The table below lists the band gaps of 12 crystals that contain fluorine, calculated with mBJ in VASP. Before these calculations, all structures were relaxed with a different method, PBEsol. Keep in mind that the mean atomic mass is taken from the formula and is not an output of the calculations.

\begin{tabular}{lrrr}
\hline
crystal & structure & mean atomic mass (u) & band gap (eV) \\
\hline
K2SiF6 & Fm-3m & 24.5 & 11.899 \\
Na2MnF4 & I4/mmm & 25.3 & 5.443 \\
LiInH2F2 & R3m & 27.0 & 4.873 \\
K3FeF6 & Fm-3m & 28.7 & 3.914 \\
ZnCoF4 & Cmmm & 33.4 & 5.765 \\
ZnF2 & rutile & 34.5 & 6.582 \\
K2ZnCdF6 & P4/mmm & 37.0 & 6.483 \\
Rb2MgZnF6 & P4/mmm & 37.5 & 7.331 \\
Y3CF5 & P-62m & 41.5 & 2.185 \\
ZnCdF4 & Cmmm & 42.3 & 6.148 \\
CsMgF3 & cubic perovskite & 42.8 & 9.925 \\
HgF2 & rutile & 79.5 & 3.449 \\
\hline
\end{tabular}

Knowing the band gap of a crystal in this set tells us little about its mean atomic mass. The band gap ranges from 2.185 eV for Y3CF5 to 11.899 eV for K2SiF6.

These results say nothing about whether each crystal can be made, and some of them exist only on paper.